Calculated density of states near the Fermi level and work function of films with (10-10) faces

The table covers 14 films with (10-10) faces. Each row gives the density of states near the Fermi level and work function as calculated with PBEsol in GPAW.

```json
[
  {"crystal": "CoAg(10-10)", "crystal structure": "R-3m", "film": "6.2 Å", "DOS within 0.2 eV of the Fermi level (states/eV per atom)": 1.1, "work function (eV)": 4.69},
  {"crystal": "TiSe(10-10)", "crystal structure": "NiAs type", "film": "11.6 Å", "DOS within 0.2 eV of the Fermi level (states/eV per atom)": 0.9, "work function (eV)": 3.95},
  {"crystal": "NbN(10-10)", "crystal structure": "NiAs type", "film": "5.1 Å", "DOS within 0.2 eV of the Fermi level (states/eV per atom)": 0.8, "work function (eV)": 3.61},
  {"crystal": "NiTe(10-10)", "crystal structure": "NiAs type", "film": "3.4 Å", "DOS within 0.2 eV of the Fermi level (states/eV per atom)": 0.7, "work function (eV)": 4.37},
  {"crystal": "NbW2(10-10)", "crystal structure": "P-3m1", "film": "11.7 Å", "DOS within 0.2 eV of the Fermi level (states/eV per atom)": 0.6, "work function (eV)": 4.28},
  {"crystal": "Ta2GaC(10-10)", "crystal structure": "–", "film": "8 Å, Ga at the surface", "DOS within 0.2 eV of the Fermi level (states/eV per atom)": 0.6, "work function (eV)": 4.35},
  {"crystal": "MoN(10-10)", "crystal structure": "P6_3/mmc", "film": "4.9 Å", "DOS within 0.2 eV of the Fermi level (states/eV per atom)": 0.5, "work function (eV)": 4.57},
  {"crystal": "CdNiGeSn(10-10)", "crystal structure": "–", "film": "7 Å, Ge at the surface", "DOS within 0.2 eV of the Fermi level (states/eV per atom)": 0.5, "work function (eV)": 4.34},
  {"crystal": "TaNbC2(10-10)", "crystal structure": "P-3m1", "film": "10.8 Å", "DOS within 0.2 eV of the Fermi level (states/eV per atom)": 0.5, "work function (eV)": 4.64},
  {"crystal": "Au2PdSn(10-10)", "crystal structure": "–", "film": "8 Å, Pd at the surface", "DOS within 0.2 eV of the Fermi level (states/eV per atom)": 0.4, "work function (eV)": 5.18},
  {"crystal": "Zr2NbN3(10-10)", "crystal structure": "–", "film": "8 Å, Nb at the surface", "DOS within 0.2 eV of the Fermi level (states/eV per atom)": 0.4, "work function (eV)": 3.62},
  {"crystal": "GaCuAuSn(10-10)", "crystal structure": "–", "film": "7 Å, Ga at the surface", "DOS within 0.2 eV of the Fermi level (states/eV per atom)": 0.4, "work function (eV)": 4.30},
  {"crystal": "Cu(10-10)", "crystal structure": "hcp", "film": "6.6 Å", "DOS within 0.2 eV of the Fermi level (states/eV per atom)": 0.4, "work function (eV)": 4.74},
  {"crystal": "GeSn(10-10)", "crystal structure": "P-3m1", "film": "7.4 Å, H-capped", "DOS within 0.2 eV of the Fermi level (states/eV per atom)": 0.1, "work function (eV)": 4.25}
]
```

I could not find a consistent link between the density of states near the Fermi level and the work function in these data. The extremes of the work function are Au2PdSn(10-10) at 5.18 eV and NbN(10-10) at 3.61 eV.